The table below lists the formation energy, Debye temperature and Young's modulus of 10 crystals of space group Cmmm, as calculated with MACE-MPA-0 in MACE.

```
crystal       formation energy (eV/atom)  elastic Debye temperature (K)  Young's modulus (GPa)
BaSr2Ta3O9                         -3.01                         412.69                 187.52
BaSrLi8B4O12                       -2.54                         475.59                  77.63
TaSbO4                             -2.23                         373.19                 140.68
GeSn3O8                            -1.79                         552.34                 240.05
Zr3HfC2N2                          -1.41                         669.34                 454.82
ScNiPt4                            -0.52                         258.16                 153.98
HfWSi4                             -0.30                         491.49                 292.08
MnNi2Pt                            -0.16                         380.25                 221.96
LaCo4Ni                            -0.06                         321.41                 121.60
MnFe2Ni5                           -0.06                         502.91                 248.99
```

As a rule, the crystals with the higher Debye temperature are also those with the higher Young's modulus. BaSrLi8B4O12 and ScNiPt4 run against this tendency. Although BaSrLi8B4O12 has the higher Debye temperature (475.59 K, compared with 258.16 K for ScNiPt4), its Young's modulus of 77.63 GPa is lower than the 153.98 GPa of ScNiPt4. In this set, the Debye temperature is highest for Zr3HfC2N2 and lowest for ScNiPt4, with values of 669.34 K and 258.16 K.